## Table of distance to the site's neighbours and change in volume per atom for point defects in crystals that contain arsenic

We consider 10 point defects in crystals that contain arsenic. Their distance to the site's neighbours and change in volume per atom were calculated with VASP at the PBE level and are listed below.

| crystal | crystal structure | defect | mean distance to neighbours (Å) | change in volume (%) |
|---|---|---|---|---|
| PtAs2 | Pa-3 | S-doped, cell of 24 atoms | 2.4946 | 0.08 |
| ZnSnAs2 | R3m | 12.5% Se | 2.6191 | 1.92 |
| AlAs | zinc blende | 6.25% Zn | 2.4776 | -0.07 |
| Ga5As2PN2 | Cm | 10% Si | 1.7791 | -0.25 |
| Ga6AsP5 | Cm | Sn-doped, cell of 36 atoms | 2.6024 | 1.36 |
| In2AsP | Cm | 16.7% Sn | 2.6721 | 2.54 |
| Ga8As7P | Pm | 6.25% Sn | 2.6301 | 2.68 |
| Nb6AsP5 | Cm | Zr-doped, cell of 36 atoms | 2.6206 | 0.85 |
| Ga3InAs4 | R3m | Si-doped, cell of 32 atoms | 2.4665 | 0.42 |
| GaIn2SbAs2 | P3m1 | Zn-doped, cell of 24 atoms | 2.6115 | -0.52 |

A tendency can be seen in the table: a larger change in volume per atom mostly comes with a larger distance to the site's neighbours. An exception is Si-doped Ga3InAs4. Its change in volume per atom of 0.42 % exceeds the -0.52 % of Zn-doped GaIn2SbAs2, but its distance to the site's neighbours, 2.4665 Å, is smaller than that of Zn-doped GaIn2SbAs2, 2.6115 Å. Of the crystals listed, In2AsP with 16.7% Sn has the largest distance to the site's neighbours, 2.6721 Å, and Ga5As2PN2 with 10% Si the smallest, 1.7791 Å.